## Table of density of states near the Fermi level and work function for films with (11-20) faces that contain nitrogen

Below are the density of states near the Fermi level and work function of 10 films with (11-20) faces that contain nitrogen. All values come from PBE calculations run in GPAW 26.7.0.

| crystal | crystal structure | film | DOS within 0.2 eV of the Fermi level (states/eV per atom) | work function (eV) |
|---|---|---|---|---|
| Ba2N(11-20) | R-3m | 6.0 Å | 0.588 | 2.125 |
| TiWN(11-20) | P3m1 | 7.5 Å | 0.683 | 3.590 |
| HfVN2(11-20) | P-6m2 | 8.9 Å | 0.572 | 3.831 |
| TaNb3N4(11-20) | P-6m2 | 4.5 Å | 0.709 | 4.014 |
| VN(11-20) | WC type | 5.5 Å | 0.791 | 4.052 |
| TaNbN2(11-20) | P-6m2 | 4.5 Å | 0.706 | 4.090 |
| TaN(11-20) | – | 10 Å, Ta at the surface | 0.432 | 4.426 |
| WN(11-20) | WC type | 11.5 Å | 0.512 | 4.464 |
| WMo2N3(11-20) | – | 9 Å, W at the surface | 0.653 | 4.657 |
| Ru2N(11-20) | R-3m | 4.1 Å | 1.110 | 5.165 |

We see no clear link between the density of states near the Fermi level and the work function for these crystals. Of all the crystals listed, Ru2N(11-20) has the highest density of states near the Fermi level at 1.110 states/eV per atom, while TaN(11-20) has the lowest at 0.432 states/eV per atom.